### Longitudinal speed of sound, elastic constant C13 and Young's modulus of crystals of space group P3m1 that contain sulfur

Calculated longitudinal speed of sound, elastic constant C13 and Young's modulus of 10 crystals of space group P3m1 that contain sulfur. Method MACE-MPA-0, program MACE.

| crystal | longitudinal speed of sound (km/s) | C13 (GPa) | Young's modulus (GPa) |
|---|---|---|---|
| Zn5HgTeS5 | 4.09 | 40.9 | 52.4 |
| Zn6TeS5 | 4.69 | 35.9 | 68.4 |
| Zn8Se3S5 | 4.80 | 35.6 | 75.8 |
| SnPb2SeS2 | 3.22 | 35.3 | 51.0 |
| Zn6TeSe2S3 | 4.39 | 33.0 | 65.8 |
| Mg3HgSe2S2 | 4.29 | 32.0 | 46.8 |
| Cd6TeSe2S3 | 3.48 | 29.1 | 36.5 |
| Zn3HgTe2S2 | 3.14 | 27.7 | 30.0 |
| Hg6TeSe2S3 | 2.85 | 27.2 | 36.5 |
| Mg3HgTe2S2 | 3.77 | 26.9 | 38.9 |

Crystals with a higher longitudinal speed of sound mostly have a higher Young's modulus. For Mg3HgTe2S2 the longitudinal speed of sound is higher than for SnPb2SeS2 (3.77 km/s, 3.22 km/s), but the Young's modulus is lower (38.9 GPa, 51.0 GPa).